Crystals that contain niobium: maximum zone-centre phonon frequencies without LO shift

The table below gives the calculated maximum zone-centre phonon frequencies without LO shift of 12 crystals that contain niobium, obtained with PBEsol in the unnamed plane-wave code. The mean atomic mass follows from the formula alone and needs no calculation.

| crystal | max. phonon at Γ, no LO shift (cm⁻¹) | mean atomic mass (u) |
|---|---|---|
| K3NbO8 (I-42m) | 911 | 28.18 |
| Zr2Nb2CN3 (P4mm) | 652 | 52.79 |
| NbMo3N4 (P4/mmm) | 575 | 54.60 |
| TiNbSi2Ge2 (F222) | 378 | 57.03 |
| SrNb2PbO6 (P4/mmm) | 638 | 57.66 |
| Zr2HfNbN4 (P-6m2) | 658 | 63.73 |
| NbGaPb2O6 (Amm2) | 702 | 67.30 |
| TiNbSe4 (Cmmm) | 328 | 76.11 |
| Ta2NbC3 (Immm) | 644 | 81.81 |
| TaNbSi2 (Heusler) | 271 | 82.51 |
| NbRu (CsCl type) | 132 | 96.99 |
| NbPt3 (Cu3Au type) | 170 | 169.54 |

Of these crystals, K3NbO8 has the highest maximum zone-centre phonon frequency without LO shift, at 911 cm⁻¹, whilst NbRu has the lowest maximum zone-centre phonon frequency without LO shift, at 132 cm⁻¹. On the whole, the maximum zone-centre phonon frequency without LO shift is lower where the mean atomic mass is higher. Compare NbGaPb2O6 and NbMo3N4: 67.30 u against 54.60 u for the mean atomic mass, but 702 cm⁻¹ against 575 cm⁻¹ for the maximum zone-centre phonon frequency without LO shift, so the maximum zone-centre phonon frequency without LO shift of NbGaPb2O6 is higher despite its higher mean atomic mass. Ta2NbC3 and TiNbSi2Ge2 are a further exception: Ta2NbC3 has the higher mean atomic mass (81.81 u against 57.03 u), yet its maximum zone-centre phonon frequency without LO shift is higher (644 cm⁻¹ against 378 cm⁻¹). Bear in mind that some of these crystals exist only on paper, and calculations of this kind do not tell us which can be made.